The band gaps below were calculated for 13 crystals that contain gallium with r2SCAN+D3(BJ), using GPAW 26.7.0. The geometries come from an earlier relaxation with r2SCAN. Mean atomic masses are fixed by the formulas and need no calculation.

```
crystal,structure,band gap (eV),mean atomic mass (u)
BaGa5,P6/mmm,0.000,81
GaIn2SbP2,P3m1,0.427,81
Ga2TeSeS,Cc,2.261,76
Ga2Se3,Imm2,1.057,75
Ga2AsP,R3m,1.500,61
AlGa2As2P,Imm2,1.653,58
Ga2AsN,P-4m2,0.000,57
Ga2InN3,R3,1.254,49
Ga2S3,Imm2,1.962,47
Ga5InN6,P3m1,1.071,46
GaN,P4_2/mnm,2.445,42
AlGa2N3,R3,3.222,35
AlGaO3,R3c,4.753,29
```

With almost equal band gaps, 1.057 eV and 1.071 eV, Ga2Se3 and Ga5InN6 still differ clearly in mean atomic mass: 75 u against 46 u. As band gap rises, mean atomic mass mostly falls. Compare Ga2TeSeS with Ga5InN6. With 2.261 eV, Ga2TeSeS has the larger band gap (against 1.071 eV), yet its mean atomic mass of 76 u is higher than the 46 u of Ga5InN6. For the 3 crystals that contain aluminium, the mean band gap comes to 3.209 eV. The remaining crystals give 1.198 eV.